The table gives calculated ionisation energy, minimum direct gap and electron affinity for 9 sheets that contain selenium. The calculations were done in VASP 6.6.1 at the r2SCAN+D4 level. The structures we used were relaxed beforehand with a different method, PBE+D3(BJ).

| crystal | form | ionisation energy (eV) | minimum direct gap (eV) | electron affinity (eV) |
|---|---|---|---|---|
| Ga2SeS | 2 layers | 5.9 | 2.241 | 3.678 |
| GaSe | 3 layers | 5.6 | 1.762 | 3.824 |
| Al2SeS | parallel, Se over a hollow | 6.1 | 2.901 | 4.016 |
| MgIn2Se4 | single layer | 5.6 | 1.279 | 4.328 |
| Bi2Sb4Te6Se3 | 2 layers | 5.0 | 0.639 | 4.347 |
| Bi2Sb4Te3Se6 | single layer | 5.6 | 1.294 | 4.573 |
| Bi2TeSe2 | 2 layers | 5.7 | 0.994 | 4.708 |
| BiSb3Te3Se3 | 2 layers | 4.9 | 0.163 | 4.726 |
| Bi2Se3 | single layer | 6.2 | 1.575 | 4.919 |

- When we compare the ionisation energy with the minimum direct gap, we see that a higher ionisation energy usually comes with a larger minimum direct gap.
- Bi2TeSe2 and GaSe depart from this pattern. The ionisation energy is higher for Bi2TeSe2 (5.7 eV) than for GaSe (5.6 eV), yet the minimum direct gap of Bi2TeSe2, at 0.994 eV, is smaller than the 1.762 eV found for GaSe.
- Of all the crystals in the table, Al2SeS has the largest minimum direct gap (2.901 eV) and BiSb3Te3Se3 the smallest (0.163 eV).